**Results for crystals of space group P6_3/mmc: density and mean nearest-neighbour distance**

This entry gives the calculated density and mean nearest-neighbour distance for 9 crystals of space group P6_3/mmc, obtained with optB86b-vdW in VASP 6.6.1.

```
crystal  density (g/cm³)  mean nearest-neighbour distance (Å)
Na3Bi               3.77                                3.167
Na2CdSn             4.24                                3.098
Sn                  5.51                                2.850
InC                 6.43                                2.229
BaAgBi              7.72                                3.138
TaSe2               8.60                                2.606
FeNiGe              8.62                                2.405
WSe2                9.17                                2.546
TaC                12.24                                2.140
```

The table shows a tendency for the mean nearest-neighbour distance to be smaller when the density is higher. One exception involves BaAgBi and Sn. The density of BaAgBi (7.72 g/cm³) exceeds that of Sn (5.51 g/cm³), while its mean nearest-neighbour distance (3.138 Å) is larger than that of Sn (2.850 Å). The table places TaC at the top in density with 12.24 g/cm³ and Na3Bi at the bottom with 3.77 g/cm³.